### Films with (11-20) faces that contain nitrogen: mean nearest-neighbour distance, minimum direct gap and electron affinity

Values of mean nearest-neighbour distance, minimum direct gap and electron affinity for 10 films with (11-20) faces that contain nitrogen follow. They were calculated with r2SCAN in the unnamed plane-wave code.

\begin{tabular}{lrrrrr}
\hline
crystal & crystal structure & film & mean nearest-neighbour distance (Å) & minimum direct gap (eV) & electron affinity (eV) \\
\hline
BN(11-20) & wurtzite & 5.1 Å & 1.46 & 4.559 & 2.3 \\
Al2InN3(11-20) & P3m1 & 4.9 Å & 1.87 & 1.140 & 4.0 \\
Al4PN3(11-20) & P3m1 & 8.2 Å & 1.90 & 1.404 & 3.2 \\
Y2ScGaN4(11-20) & R3m & 8.2 Å & 2.14 & 1.086 & 2.1 \\
Ga2In2AsPN2(11-20) & – & 7 Å, P at the surface & 2.15 & 0.448 & 4.6 \\
AlBPN(11-20) & P3m1 & 9.5 Å & 1.72 & 1.951 & 3.2 \\
Al3GaP2N2(11-20) & P3m1 & 5.2 Å & 2.02 & 1.816 & 3.9 \\
Hf2CN4(11-20) & P-3m1 & 5.3 Å & 1.70 & 2.196 & 3.1 \\
Al2In2P3N(11-20) & P3m1 & 9.6 Å & 2.26 & 1.119 & 4.3 \\
ScInN2(11-20) & P3m1 & 8.9 Å & 2.07 & 1.635 & 3.2 \\
\hline
\end{tabular}

On the whole, the mean nearest-neighbour distance is smaller where the minimum direct gap is larger. Al3GaP2N2(11-20) is an exception: its minimum direct gap is larger than that of Al2InN3(11-20) (1.816 eV against 1.140 eV), yet its mean nearest-neighbour distance is larger (2.02 Å against 1.87 Å). The largest mean nearest-neighbour distance belongs to Al2In2P3N(11-20), at 2.26 Å. The smallest mean nearest-neighbour distance belongs to BN(11-20), at 1.46 Å. Al2InN3(11-20) and Al2In2P3N(11-20) have nearly the same minimum direct gap (1.140 eV and 1.119 eV) but a clearly different mean nearest-neighbour distance (1.87 Å and 2.26 Å).